## Volume per atom and density across crystals of space group P3m1 that contain arsenic

For 11 crystals of space group P3m1 that contain arsenic, the volume per atom and density were computed at the MACE-MPA-0 level with MACE. The table gives the results. Unlike the other columns, the mean atomic mass comes from the formula and not from the calculations.

<table>
<tr><th>crystal</th><th>mean atomic mass (u)</th><th>volume per atom (Å³)</th><th>density (g/cm³)</th></tr>
<tr><td>Tl9Sb2AsS9</td><td>116</td><td>30.0</td><td>6.438</td></tr>
<tr><td>In6AsP5</td><td>77</td><td>27.2</td><td>4.680</td></tr>
<tr><td>Ga2InBAs4</td><td>71</td><td>22.8</td><td>5.137</td></tr>
<tr><td>MgCd2AsP</td><td>71</td><td>22.2</td><td>5.319</td></tr>
<tr><td>In2AsN</td><td>80</td><td>21.9</td><td>6.041</td></tr>
<tr><td>Ga6AsP5</td><td>54</td><td>21.3</td><td>4.207</td></tr>
<tr><td>Al6AsP5</td><td>33</td><td>21.1</td><td>2.571</td></tr>
<tr><td>GaBSbAs</td><td>69</td><td>20.2</td><td>5.706</td></tr>
<tr><td>In3B3AsP5</td><td>51</td><td>18.9</td><td>4.438</td></tr>
<tr><td>AlB2As3</td><td>46</td><td>16.7</td><td>4.528</td></tr>
<tr><td>B3AsP2</td><td>28</td><td>12.4</td><td>3.787</td></tr>
</table>

As the mean atomic mass grows, the volume per atom tends to grow with it, though not in every case. Compare In2AsN and Ga2InBAs4: the mean atomic mass is 80 u for In2AsN and 71 u for Ga2InBAs4, while the volume per atom is 21.9 Å³ and 22.8 Å³. Against the tendency, the volume per atom of In2AsN is smaller. The comparison of In3B3AsP5 with Al6AsP5 gives one more exception. With 51 u, the mean atomic mass of In3B3AsP5 is higher than the 33 u of Al6AsP5, but the volume per atom of In3B3AsP5 is smaller, 18.9 Å³ against 21.1 Å³. Each step in Al6AsP5 21.1 Å³, Ga6AsP5 21.3 Å³, In6AsP5 27.2 Å³ takes one element one period further down its group, and each step raises the volume per atom.